### Volumes per atom for a set of crystals of space group P4/mmm that contain oxygen

I ran PET-OMat-S calculations in UPET 0.3.1 for 11 crystals of space group P4/mmm that contain oxygen, and the table below gives the volumes per atom that came out of them. The mean atomic mass is listed only for reference, since it follows from the formula rather than from the calculations.

| crystal | volume per atom (Å³) | mean atomic mass (u) |
|---|---|---|
| MgZnO2 | 9.943 | 30.42 |
| EuBi2BrO4 | 18.468 | 89.23 |
| Y2NiSnO6 | 12.450 | 45.12 |
| NaInO | 17.386 | 51.27 |
| CrWO6 | 13.791 | 41.48 |
| La2CdSiO6 | 12.919 | 51.43 |
| Ca2MgNiO6 | 11.587 | 25.91 |
| CdCoO2 | 12.027 | 50.84 |
| Ca2CdNiO6 | 12.928 | 34.73 |
| La2NiGeO6 | 11.877 | 50.51 |
| BaZr2PbO6 | 14.936 | 62.30 |

No crystal in the table has a volume per atom above that of EuBi2BrO4, which is 18.468 Å³, or below that of MgZnO2, which is 9.943 Å³. The volume per atom follows the mean atomic mass fairly well, in the sense that crystals whose mean atomic mass is higher mostly have a larger volume per atom too.

Not every pair fits, though. CdCoO2 has a mean atomic mass of 50.84 u and CrWO6 one of 41.48 u, so CdCoO2 is the one with the higher mean atomic mass, and still its volume per atom of 12.027 Å³ is smaller than the 13.791 Å³ of CrWO6. A similar mean atomic mass does not guarantee a similar volume per atom: NaInO and CdCoO2 have mean atomic masses of 51.27 u and 50.84 u but volumes per atom of 17.386 Å³ and 12.027 Å³.